Using VASP with G0W0@PBE, we computed the band gaps of 14 crystals of space group Pm, and the table reports the results. The crystal structures had been relaxed with r2SCAN before these calculations. The mean atomic mass needs no calculation, since it follows from the chemical formula alone.

| crystal | mean atomic mass (u) | band gap (eV) |
|---|---|---|
| Zr3TiSe2O6 | 48.0 | 2.48 |
| Al3GaSb2As2 | 68.0 | 1.29 |
| Sc2ZnSnN4 | 41.3 | 1.61 |
| MgZnCd2O4 | 47.3 | 1.32 |
| ZnAl2SnN4 | 36.8 | 1.92 |
| Al3GaAs3P | 50.8 | 2.03 |
| HfTi2SiO8 | 35.9 | 3.52 |
| YScAlGaN4 | 35.8 | 2.75 |
| Sn4Te2SeS | 105.1 | 0.96 |
| TaVO5 | 44.6 | 2.30 |
| ZrWO5 | 50.7 | 1.93 |
| ZnGa2SnN4 | 47.4 | 0.97 |
| ScAlGa2N4 | 33.4 | 3.90 |
| Al2AsP | 40.0 | 2.03 |

Crystals with a larger band gap tend to have a lower mean atomic mass, although the trend is not strict. Compared with ZnAl2SnN4, Zr3TiSe2O6 has a larger band gap (2.48 eV versus 1.92 eV) but a mean atomic mass that is higher (48.0 u versus 36.8 u), contrary to the general tendency. Al3GaAs3P and MgZnCd2O4 also depart from the trend. Although Al3GaAs3P has the larger band gap of the two, 2.03 eV compared with 1.32 eV, its mean atomic mass is higher, 50.8 u against 47.3 u. The largest band gap in the table belongs to ScAlGa2N4 (3.90 eV), and the smallest to Sn4Te2SeS (0.96 eV). Averaged over the 4 crystals that contain tin, the band gap is 1.36 eV. For the remaining crystals, the average is 2.35 eV. A similar band gap does not imply a similar mean atomic mass, as Sn4Te2SeS and ZnGa2SnN4 show: 0.96 eV and 0.97 eV in band gap, but 105.1 u and 47.4 u in mean atomic mass.